Listed here are 14 point defects in crystals that contain lanthanum with their change in volume per atom, distance to the site's neighbours and density of states near the Fermi level, all calculated with PBEsol using VASP.

| crystal | crystal structure | defect | change in volume (%) | mean distance to neighbours (Å) | DOS within 0.4 eV of the Fermi level (states/eV per atom) |
|---|---|---|---|---|---|
| La3Al11 | Immm | 11.1% Hf | -1.91 | 3.340 | 0.41 |
| LaAs | rock salt | Zr-doped, cell of 54 atoms | -1.41 | 2.854 | 0.16 |
| La3Pt3Bi4 | I-43d | 8.33% Hf | -1.17 | 3.239 | 0.73 |
| LaSn3 | Cu3Au type | Y-doped, cell of 32 atoms | -0.66 | 3.300 | 0.56 |
| LaAl3Au | I4mm | Zn-doped, cell of 25 atoms | -0.21 | 2.603 | 0.33 |
| LaCeRu4 | F-43m | Y-doped, cell of 24 atoms | 0.03 | 3.145 | 1.37 |
| LaAuSn | P6_3mc | 25% Li, +1.2% biaxial strain in the (0001) plane | 0.17 | 3.066 | 0.23 |
| LaCo2P2 | I4/mmm | 25% Ni | 0.43 | 2.219 | 0.80 |
| LaNiSi | I4_1md | Zn-doped, −1.5% biaxial strain in the (001) plane, cell of 30 atoms | 0.90 | 2.431 | 0.79 |
| LaAl3Pd2 | P6/mmm | 5.56% In | 0.97 | 2.778 | 0.49 |
| La3Si2 | P4/mbm | Bi-doped, cell of 30 atoms | 1.96 | 2.802 | 0.98 |
| LaRu2P2 | I4/mmm | Te-doped, cell of 25 atoms | 3.06 | 2.593 | 0.50 |
| LaCu5 | P6/mmm | 10% Au | 3.32 | 2.621 | 0.59 |
| La2BiO2 | I4/mmm | 25% C | 8.51 | 2.366 | 0.53 |

- Of the crystals listed, La3Al11 with 11.1% Hf has the largest distance to the site's neighbours (3.340 Å) and LaCo2P2 with 25% Ni the smallest distance to the site's neighbours (2.219 Å).
- There is a general tendency for a larger distance to the site's neighbours to be accompanied by a smaller change in volume per atom.
- Compare LaCu5 with 10% Au with LaCo2P2 with 25% Ni: the distance to the site's neighbours is 2.621 Å for LaCu5 with 10% Au and 2.219 Å for LaCo2P2 with 25% Ni, so larger for LaCu5 with 10% Au, whereas the change in volume per atom of LaCu5 with 10% Au, 3.32 %, is larger than that of LaCo2P2 with 25% Ni, 0.43 %.